Crystals of space group Pmm2 that contain silicon: volume per atom and Young's modulus

The table below lists the volume per atom and Young's modulus of 8 crystals of space group Pmm2 that contain silicon, all calculated with PET-OMat-S in UPET.

| crystal | volume per atom (Å³) | Young's modulus (GPa) |
|---|---|---|
| Ti2Ni3PdSi2 | 12.87 | 84.9 |
| CoNiIrRuSi8 | 14.26 | 87.2 |
| ZrNbSiGe | 17.74 | 108.8 |
| ZrTaSiGe | 17.60 | 111.2 |
| ZrVSiGe | 16.48 | 128.2 |
| TiNbSi2 | 15.47 | 159.8 |
| IrMoSiGe | 14.30 | 164.1 |
| Ti2W2Si3Ge | 14.97 | 191.3 |

Of all entries, Ti2W2Si3Ge shows the highest Young's modulus and Ti2Ni3PdSi2 the lowest. Within this table, the Young's modulus and the volume per atom show no clear relation to each other.